The table lists the gap between filled and empty levels and maximum atomic spin moment of 9 point defects in crystals that contain tellurium, as calculated with PBE in CP2K 2026.2. Prior to these calculations, the structures were relaxed with r2SCAN.

```
crystal	crystal structure	defect	gap between filled and empty levels (eV)	max. spin moment of an atom (μB)
Cs2MnTe2	C2/c	K-doped, cell of 30 atoms	1.854	4.54
NaAlTeS	Pmm2	Bi-doped, cell of 32 atoms	0.000	0.64
Li4Nb3Mn3Te2O16	Cm	Li vacancy (site 2 of 4), cell of 27 atoms	0.233	4.93
Ba2YInTe5	Cmc2_1	Sb-doped, cell of 36 atoms	0.164	0.78
Zn6WTeN8	Pm	6.25% C	0.217	0.52
TeO2	P4_12_12	F interstitial, cell of 25 atoms	0.116	0.45
Zn3TeSeS	P3m1	Zn vacancy (next to 1 S and 3 Se), cell of 35 atoms	0.000	0.00
CdTe	zinc blende	Cd-on-Te antisite, cell of 32 atoms	0.000	0.34
CaTe2	Pa-3	P-doped, cell of 24 atoms	0.000	0.58
```

A larger maximum atomic spin moment is in general accompanied by a larger gap between filled and empty levels. One departure is seen for Bi-doped NaAlTeS, whose maximum atomic spin moment of 0.64 μB is larger than the 0.45 μB of the F interstitial in TeO2, while its gap between filled and empty levels of 0.000 eV is smaller than the 0.116 eV of the F interstitial in TeO2.